**Distance to the site's neighbours and change in volume per atom of point defects in crystals that contain selenium**

Below are distance to the site's neighbours and change in volume per atom for 9 point defects in crystals that contain selenium. The values come from PBE+D3(BJ) calculations run in VASP.

| crystal | crystal structure | defect | mean distance to neighbours (Å) | change in volume (%) |
|---|---|---|---|---|
| BiSbTe2Se | P2/m | 12.5% I | 3.189 | 1.6 |
| HfSe2 | CdI2 type | Sb-doped, −1% biaxial strain in the (0001) plane, cell of 27 atoms | 2.899 | 0.1 |
| Hf2TeSe3 | P3m1 | Sb-doped, cell of 24 atoms | 2.887 | 0.1 |
| BiSe | P-3m1 | 5.56% Pb | 3.059 | -0.3 |
| Mo2TeSe3 | P3m1 | V-doped, cell of 24 atoms | 2.567 | -0.6 |
| Se | P3_221 | 3.7% P | 2.318 | -1.3 |
| GaInSe2 | R3m | Zn-doped, cell of 28 atoms | 2.462 | -2.0 |
| Hf4Te3Se5 | Cm | 10% P | 2.539 | -2.1 |
| SnSe2 | CdI2 type | Al-doped, cell of 27 atoms | 2.600 | -3.8 |

Sorting by distance to the site's neighbours brings out a trend. A larger distance to the site's neighbours generally means a larger change in volume per atom. Against the trend, Al-doped SnSe2 has a larger distance to the site's neighbours than Se with 3.7% P, 2.600 Å against 2.318 Å, and a change in volume per atom that is smaller, -3.8 % against -1.3 %. BiSbTe2Se with 12.5% I has the largest distance to the site's neighbours in the table, 3.189 Å. Se with 3.7% P has the smallest, 2.318 Å.